# Table of density of states near the Fermi level and defect formation energy for point defects in crystals that contain platinum

This table holds calculated density of states near the Fermi level and defect formation energy for 16 point defects in crystals that contain platinum. I ran the calculations in GPAW at the PBEsol level.

\begin{tabular}{lrrrr}
\hline
crystal & crystal structure & defect & DOS within 0.4 eV of the Fermi level (states/eV per atom) & defect formation energy (eV) \\
\hline
PtRh5B6 & R32 & Rh vacancy (site 1 of 2), cell of 23 atoms & 0.31 & 2.746 \\
NiPtSi2 & P4mm & Si vacancy (next to 4 Ni, 2 Pt and 4 Si), cell of 31 atoms & 0.20 & 0.989 \\
Pt2Ge & P-62m & Pt vacancy (10-fold site), cell of 26 atoms & 0.25 & -0.063 \\
PtSi & Pnma & Si interstitial, cell of 33 atoms & 0.31 & 6.242 \\
Ba2AuPtAs2 & P-6m2 & Au-on-Pt antisite, cell of 24 atoms & 0.27 & -0.019 \\
PdPtTe2Se2 & Pm & Te vacancy (next to 1 Pd and 2 Pt), cell of 23 atoms & 0.42 & 1.892 \\
FePt & P4/mmm & Fe-on-Pt antisite, cell of 32 atoms & 0.82 & 1.161 \\
Al6Cu3Pt & P3m1 & Al-on-Cu antisite (site 2 of 3), cell of 30 atoms & 0.27 & 1.491 \\
PdPtIr2Si4 & Pm & Pd interstitial, cell of 33 atoms & 0.19 & 2.567 \\
AlPtMo6 & Pm-3 & Al-on-Pt antisite, cell of 32 atoms & 0.68 & 0.066 \\
YPt2Si2 & P4/nmm & Si vacancy (4-fold site), cell of 29 atoms & 0.49 & 1.523 \\
Al8Cu2PtRu & C222 & Pt-on-Cu antisite (next to 8 Al and 2 Ru), cell of 36 atoms & 0.41 & -1.196 \\
ZnAl2Ga2Pt & R3m & Pt-on-Ga antisite (4-fold site), cell of 24 atoms & 0.36 & -0.560 \\
In2Pt & antifluorite & Pt-on-In antisite, cell of 24 atoms & 0.36 & 2.234 \\
LiMgPt4 & P-6 & Mg-on-Pt antisite (next to 2 Li, 2 Mg and 8 Pt), cell of 36 atoms & 0.51 & -0.533 \\
Al6Pt3Ir & P3m1 & Pt vacancy (site 2 of 3), cell of 29 atoms & 0.27 & 2.852 \\
\hline
\end{tabular}

The defect formation energy and the density of states near the Fermi level do not appear to be related in any clear way here.